## Calculated volume per atom and density of crystals that contain cobalt

This table collects 18 crystals that contain cobalt together with their volume per atom and density. The values come from calculations with r2SCAN-L, run in VASP. The mean atomic mass is worked out from the formula, not from the calculations.

| crystal | volume per atom (Å³) | density (g/cm³) | mean atomic mass (u) |
|---|---|---|---|
| CoNiO2 (R-3m) | 9.6 | 6.5 | 37.41 |
| CoSi2 (fluorite) | 12.6 | 5.1 | 38.37 |
| CoNiSi2 (Pmc2_1) | 11.8 | 6.1 | 43.45 |
| CoSi (Pnma) | 11.5 | 6.3 | 43.51 |
| VCo (CsCl type) | 12.1 | 7.5 | 54.94 |
| CrCo2Ge (Heusler) | 11.6 | 8.7 | 60.62 |
| MnCo2Ge (Heusler) | 11.6 | 8.8 | 61.36 |
| GaCo (CsCl type) | 11.6 | 9.2 | 64.33 |
| Co6NiPd (Pmm2) | 11.3 | 9.5 | 64.84 |
| Co6PdRu (Pmm2) | 11.9 | 9.8 | 70.14 |
| MnCoRhGe (F-43m) | 12.9 | 9.3 | 72.35 |
| HfVCo2 (P4/mmm) | 14.1 | 10.3 | 86.82 |
| CoSn (P6/mmm) | 16.9 | 8.8 | 88.82 |
| Co2ReGe (Heusler) | 12.8 | 12.2 | 94.18 |
| MnCoPtGe (F-43m) | 13.9 | 11.4 | 95.40 |
| Hf3VCo4 (Im-3m) | 15.0 | 11.4 | 102.77 |
| Co2IrSn3 (Cmmm) | 18.0 | 10.2 | 111.04 |
| HfCo (CsCl type) | 15.9 | 12.4 | 118.71 |

As a general tendency, the mean atomic mass is higher where the density is higher. The trend is not followed by Co6NiPd and CoSn. The density of Co6NiPd is higher (9.5 g/cm³, against 8.8 g/cm³ for CoSn), while the mean atomic mass of Co6NiPd, at 64.84 u, is lower than the 88.82 u of CoSn. CoSn has the heavier atoms but also the larger volume per atom, 16.9 Å³ compared with 11.3 Å³ for Co6NiPd. The extra room explains why CoSn ends up the less dense of the two. We can split the table into two groups: 3 crystals that contain silicon, with a mean density of 5.8 g/cm³, and the rest, with a mean of 9.7 g/cm³. Of all the crystals in the table, HfCo has the highest density, 12.4 g/cm³, and CoSi2 has the lowest, 5.1 g/cm³.